**Crystals of space group I4/mmm: mean nearest-neighbour distance and shear modulus**

The table lists the mean nearest-neighbour distance and shear modulus of 10 crystals of space group I4/mmm, calculated with MACE-MPA-0 in MACE.

```
crystal	mean nearest-neighbour distance (Å)	shear modulus (GPa)
Ba4ZnCu2HgO8	2.14	24.31
Mg2ZnCdO4	2.17	69.32
Sc5MnAl2C2	2.34	74.47
Nb2S5	2.35	11.52
Ni3Pt5Si8Ge8	2.45	30.22
NaAgS	2.50	6.41
V8Au	2.54	49.54
Cu2Ir	2.60	52.32
NbAl5Pt2	2.63	66.89
Fe12PdPt3	2.63	44.25
```

The shear modulus and the mean nearest-neighbour distance show no consistent connection here.